**Films with (11-20) faces that contain sulfur: calculated minimum direct gap, ionisation energy and electron affinity**

We calculated the minimum direct gap, ionisation energy and electron affinity of 8 films with (11-20) faces that contain sulfur with r2SCAN as implemented in VASP, and the table that follows reports the values obtained. The geometries entering the calculations had been obtained earlier by relaxation with PBEsol.

```
crystal,crystal structure,film,minimum direct gap (eV),ionisation energy (eV),electron affinity (eV)
SnPbSeS(11-20),R3m,8.4 Å,1.250,4.6,3.46
Al2CS(11-20),R3m,6.9 Å,1.502,5.0,3.59
CdHgSeS(11-20),R3m,8.5 Å,1.350,5.9,4.50
Mg3TeSeS(11-20),P3m1,6.4 Å,2.920,5.9,2.94
Zn4TeS3(11-20),P3m1,3.9 Å,3.402,6.2,2.76
LiAlS2(11-20),R3m,11.3 Å,2.972,6.2,3.56
MgCdTeS(11-20),R3m,4.3 Å,3.034,6.3,3.23
CdS(11-20),wurtzite,8.3 Å,2.342,6.4,4.04
```

As a rule, though not without exceptions, the crystals with a larger minimum direct gap are also those with a higher ionisation energy. Not all crystals follow the trend, as Zn4TeS3(11-20) and CdS(11-20) show. The minimum direct gap is larger for Zn4TeS3(11-20) (3.402 eV versus 2.342 eV), but the ionisation energy of Zn4TeS3(11-20), 6.2 eV, is lower than that of CdS(11-20), 6.4 eV. The minimum direct gap spans a range from 1.250 eV for SnPbSeS(11-20) up to 3.402 eV for Zn4TeS3(11-20). The 3 crystals that contain tellurium have a mean minimum direct gap of 3.119 eV, while the remaining crystals average 1.883 eV.